For 18 crystals of space group I4/mmm, I ran PBEsol calculations in Quantum ESPRESSO and collected the transverse speed of sound, elastic constant C13 and elastic constant C11 in the table below.

```
crystal   transverse speed of sound (km/s)  C13 (GPa)  C11 (GPa)
Sc2GaN3                                5.3        137      421.4
Sc3InN4                                5.0        122      370.2
GaIn2N3                                3.7        131      355.2
ZrNi2Si2                               3.7        150      278.4
NbAl3                                  4.9         50      259.0
LaRh2Si2                               3.3         96      246.7
YRu2Ge2                                2.7        116      222.2
ZrV2Co2                                2.5        155      215.1
ScCu2Si2                               3.7        102      207.6
TiAl3                                  5.2         48      202.8
BaRh2P2                                2.8         60      191.1
SrFe2As2                               2.7         66      190.4
BaZn2Si2                               3.1         48      128.0
K2MgF4                                 3.1         28      100.7
Sr4Sb2O                                2.5         24       94.8
Ag3BrCl2                               1.2         44       65.0
Ba2Hg                                  1.3         10       36.6
K3BrCl2                                2.0          6       28.8
```

The transverse speed of sound ranges from 1.2 km/s for Ag3BrCl2 up to 5.3 km/s for Sc2GaN3. There is a tendency for the elastic constant C11 to be higher where the transverse speed of sound is higher. Compare BaZn2Si2 with ZrV2Co2: at 3.1 km/s against 2.5 km/s, the transverse speed of sound of BaZn2Si2 is higher, while its elastic constant C11 of 128.0 GPa is lower than the 215.1 GPa of ZrV2Co2. Compare Sc2GaN3 and TiAl3: almost equal in transverse speed of sound (5.3 km/s vs. 5.2 km/s), yet the elastic constant C11 differs clearly (421.4 GPa vs. 202.8 GPa). Split the table into the 3 crystals that contain nitrogen and the others: the mean transverse speed of sound is 4.7 km/s for the first group and 3.0 km/s for the second.